This table gives calculated values of mean nearest-neighbour distance and minimum direct gap for 16 crystals that contain indium. The calculations were done with PBEsol in Quantum ESPRESSO. Unlike the other columns, the mean atomic mass is simply worked out from the formula of each crystal.

| crystal | mean nearest-neighbour distance (Å) | minimum direct gap (eV) | mean atomic mass (u) |
|---|---|---|---|
| In4PbI6 (Pbam) | 3.2528 | 1.56 | 129.81 |
| TaInPt (half-Heusler) | 2.6819 | 1.02 | 163.62 |
| Ba2InSbS5 (Cmc2_1) | 2.6439 | 1.68 | 74.62 |
| CaIn2Se4 (Aem2) | 2.6324 | 1.38 | 83.66 |
| In7AsP6 (Cm) | 2.5484 | 0.39 | 76.04 |
| InP (wurtzite) | 2.5413 | 0.62 | 72.90 |
| AlIn2SbP2 (I-4m2) | 2.5233 | 0.38 | 73.39 |
| AlIn2As3 (Imm2) | 2.5145 | 0.29 | 80.23 |
| Ga2In3As2P3 (Imm2) | 2.4743 | 0.27 | 72.67 |
| AlIn3P4 (P3m1) | 2.4714 | 1.03 | 61.92 |
| Al2GaInSe6 (Pm) | 2.3976 | 0.76 | 71.23 |
| Sc8AlInN10 (P4/m) | 2.1724 | 0.58 | 32.08 |
| In2CuAuO4 (C2/m) | 1.9909 | 0.32 | 69.27 |
| NbIn2SbO8 (P2) | 1.9745 | 2.52 | 47.69 |
| Ga5InN6 (P3m1) | 1.9576 | 0.80 | 45.62 |
| Al2GaIn2N5 (C2) | 1.9510 | 1.42 | 42.34 |

Broadly speaking, where the mean nearest-neighbour distance is larger, the mean atomic mass is higher as well. Compared with AlIn2As3, Ba2InSbS5 has the larger mean nearest-neighbour distance (2.6439 Å against 2.5145 Å), yet its mean atomic mass of 74.62 u is lower than the 80.23 u of AlIn2As3. Compare TaInPt with Ba2InSbS5. Their mean nearest-neighbour distance is almost identical, at 2.6819 Å and 2.6439 Å, yet the mean atomic mass is 163.62 u for TaInPt and 74.62 u for Ba2InSbS5. Whether every one of these crystals can be made is not something these calculations reveal, and some exist only on paper.